### Crystals that contain zinc: calculated maximum zone-centre phonon frequency without LO shift, Young's modulus, elastic constant C12 and elastic constant C11

This table reports calculated maximum zone-centre phonon frequency without LO shift, Young's modulus, elastic constant C12 and elastic constant C11 for 8 crystals that contain zinc. The calculations used Stillinger-Weber in LAMMPS.

```
crystal             max. phonon at Γ, no LO shift (cm⁻¹)  Young's modulus (GPa)  C12 (GPa)  C11 (GPa)
Zn3TeS2 (P3m1)                                    444.95                     99       94.9        190
Zn2CdHgS4 (P3m1)                                  449.38                     86       59.5        134
ZnHgTeS (P-4m2)                                   413.16                     61       48.1         99
Zn5CdTe5S (P3m1)                                  390.92                     60       44.2         87
Zn3Cd2Te2Se3 (R3m)                                312.17                     69       44.1        101
Zn3HgTe3Se (R3m)                                  301.49                     52       39.8         78
Zn2CdTe3 (P6_3mc)                                 270.78                     54       38.2         84
Zn3Hg3Te5S (P3m1)                                 373.53                     44       37.9         67
```

Across the table, elastic constant C12 and Young's modulus tend to increase together: crystals with a higher elastic constant C12 mostly have a higher Young's modulus. ZnHgTeS and Zn3Cd2Te2Se3 depart from this tendency. ZnHgTeS has the higher elastic constant C12 (48.1 GPa against 44.1 GPa), yet its Young's modulus (61 GPa) is lower than that of Zn3Cd2Te2Se3 (69 GPa). The elastic constant C12 of Zn3TeS2, 94.9 GPa, is the highest elastic constant C12 in the set. At the other end lies Zn3Hg3Te5S, with 37.9 GPa.